I run LDA calculations in SIESTA 5.4.2 for 13 crystals that contain antimony, and the table shows the resulting formation energy and volume per atom. The mean atomic mass is not a calculated result. It follows from the formula alone.

```json
[
  {"crystal": "MgZnGeSb2", "structure": "P-6m2", "mean atomic mass (u)": 81.2, "formation energy (eV/atom)": 0.1004, "volume per atom (Å³)": 25.595},
  {"crystal": "SbAs5Te7Se2", "structure": "P3m1", "mean atomic mass (u)": 103.2, "formation energy (eV/atom)": -0.0547, "volume per atom (Å³)": 26.680},
  {"crystal": "AlIn2Sb3", "structure": "C222", "mean atomic mass (u)": 103.7, "formation energy (eV/atom)": -0.1081, "volume per atom (Å³)": 31.954},
  {"crystal": "In2SbAs", "structure": "P3m1", "mean atomic mass (u)": 106.6, "formation energy (eV/atom)": -0.1260, "volume per atom (Å³)": 30.866},
  {"crystal": "CoSb2", "structure": "P2_1/c", "mean atomic mass (u)": 100.8, "formation energy (eV/atom)": -0.1506, "volume per atom (Å³)": 19.456},
  {"crystal": "AlIn2Sb2As", "structure": "I-4m2", "mean atomic mass (u)": 95.8, "formation energy (eV/atom)": -0.1523, "volume per atom (Å³)": 30.120},
  {"crystal": "Li2RuSb2", "structure": "Cmcm", "mean atomic mass (u)": 71.7, "formation energy (eV/atom)": -0.1562, "volume per atom (Å³)": 20.585},
  {"crystal": "NbBi2SbBr2", "structure": "P-6m2", "mean atomic mass (u)": 132.1, "formation energy (eV/atom)": -0.2223, "volume per atom (Å³)": 25.248},
  {"crystal": "GaInSb2Te2Se4", "structure": "Cm", "mean atomic mass (u)": 99.9, "formation energy (eV/atom)": -0.2973, "volume per atom (Å³)": 25.821},
  {"crystal": "NbSbP2Cl2", "structure": "P-6m2", "mean atomic mass (u)": 57.9, "formation energy (eV/atom)": -0.3039, "volume per atom (Å³)": 19.422},
  {"crystal": "Sb4Se3S3", "structure": "P2/m", "mean atomic mass (u)": 82.0, "formation energy (eV/atom)": -0.3233, "volume per atom (Å³)": 25.257},
  {"crystal": "SrLi3AuSb2", "structure": "R3m", "mean atomic mass (u)": 78.4, "formation energy (eV/atom)": -0.7720, "volume per atom (Å³)": 20.877},
  {"crystal": "SrSbO3", "structure": "cubic perovskite", "mean atomic mass (u)": 51.5, "formation energy (eV/atom)": -2.2565, "volume per atom (Å³)": 14.406}
]
```

On the whole, the mean atomic mass rises with the volume per atom: where the volume per atom is larger, the mean atomic mass tends to be higher too. Compare AlIn2Sb2As with NbBi2SbBr2. The volume per atom is 30.120 Å³ for AlIn2Sb2As and 25.248 Å³ for NbBi2SbBr2. The mean atomic mass is 95.8 u and 132.1 u. So AlIn2Sb2As has the larger volume per atom and yet the lower mean atomic mass.